Formation energy and net spin moment per atom for a set of crystals of space group I4/mmm

The entries in the table are the formation energy and net spin moment per atom of 20 crystals of space group I4/mmm, computed with PBE+U in VASP 6.6.1.

```
crystal	formation energy (eV/atom)	net moment per atom (μB)
Gd2Cu6As5	-0.41	1.10
Rb2Gd2Ti3O10	-3.33	0.82
Sr5Fe2MoO10	-2.47	0.67
Li2EuTa2O7	-3.21	0.58
Ba5ScMn2O10	-2.75	0.39
Sr4V2FeO10	-2.79	0.35
EuCr4Al8	-0.12	0.30
La2Y2Ni3O10	-2.61	0.23
Ba4Ti2MnO10	-3.14	0.21
Ba2CrMoO6	-2.70	0.20
BaLa2Ni2O7	-2.58	0.17
Ca3Cr2O6	-2.79	0.00
Tl3CoF6	-2.12	0.00
Sr3Cr2O5F2	-3.06	0.00
Eu2Ru5Si9	-0.33	0.00
Cs2MnHgF6	-2.64	0.00
KNa2Mn2F7	-2.95	0.00
Gd2Ti2Se2O5	-3.20	0.00
Ba2MnIrO6	-2.29	0.00
Cs2KNi2F7	-2.69	0.00
```

In formation energy, Li2EuTa2O7 and Gd2Ti2Se2O5 hardly differ (-3.21 eV/atom against -3.20 eV/atom). In net spin moment per atom, however, they are well apart, at 0.58 μB and 0.00 μB. The net spin moment per atom does not follow the formation energy in any recognisable way here.